Calculated density of states near the Fermi level and formation energy of crystals of space group R3m

The table lists the density of states near the Fermi level and formation energy of 9 crystals of space group R3m, calculated with LDA in VASP.

| crystal | DOS within 0.2 eV of the Fermi level (states/eV per atom) | formation energy (eV/atom) |
|---|---|---|
| TiTa3C3 | 0.49 | -0.6854 |
| ZrWSiN | 0.61 | -0.6826 |
| Pt4Si3Ge | 0.24 | -0.5283 |
| ReSeS | 0.65 | -0.3036 |
| NiPtTe2 | 0.50 | -0.2504 |
| Hg2AsCl | 0.17 | -0.1738 |
| SnPbBi2 | 0.53 | 0.0987 |
| GePbBi2 | 0.57 | 0.1863 |
| SiPbBi2 | 0.57 | 0.2821 |

No clear relation between the formation energy and the density of states near the Fermi level was found in this table. The density of states near the Fermi level ranged from 0.17 states/eV per atom for Hg2AsCl to 0.65 states/eV per atom for ReSeS.